Computed surface energy and mean nearest-neighbour distance of films with (100) faces

This table lists the surface energy and mean nearest-neighbour distance of 18 films with (100) faces. All values were calculated with MACE-MPA-0 in MACE.

| crystal | crystal structure | film | surface energy (J/m²) | mean nearest-neighbour distance (Å) |
|---|---|---|---|---|
| Zn2AgBO4(100) | I-42m | 7.1 Å | 1.168 | 1.7077 |
| Ga5Sb4As(100) | Imm2 | 4.3 Å | 0.381 | 2.5691 |
| NaMnSb(100) | P4/nmm | 4.3 Å | 0.551 | 2.8119 |
| NbP2(100) | C2/m | 15.4 Å | 1.827 | 2.4163 |
| ScCuP2(100) | P4/nmm | 7.2 Å | 1.200 | 2.3844 |
| SnSb(100) | I-4m2 | 14.9 Å | 0.306 | 3.0152 |
| WMoSi4(100) | C2/m | 8.1 Å | 2.279 | 2.5589 |
| Sr2LiReO6(100) | I4/m | 5.5 Å | 0.907 | 1.9184 |
| Sr2HfSnO6(100) | I4/m | 8.7 Å | 1.192 | 2.1301 |
| Ag3PS4(100) | Pmn2_1 | 15.1 Å | 0.236 | 2.2405 |
| NaAuO2(100) | C2/m | 11.9 Å | 0.259 | 2.1369 |
| Al6Ag(100) | C2/m | 8.7 Å | 0.948 | 2.7825 |
| FeW2B2(100) | Immm | 7.9 Å | 3.978 | 2.0774 |
| CoAuSiGe(100) | Pmn2_1 | 5.4 Å | 0.955 | 2.3263 |
| NiCu5(100) | C2/m | 7.5 Å | 1.575 | 2.4816 |
| CoGe(100) | C2/m | 16.9 Å | 1.713 | 2.3836 |
| MnFeNi2(100) | I-4m2 | 3.6 Å | 1.935 | 2.4344 |
| HfO2(100) | P4_2/mnm | 4.9 Å | 1.107 | 1.9822 |

The mean nearest-neighbour distance and the surface energy do not follow each other in any clear way in this set.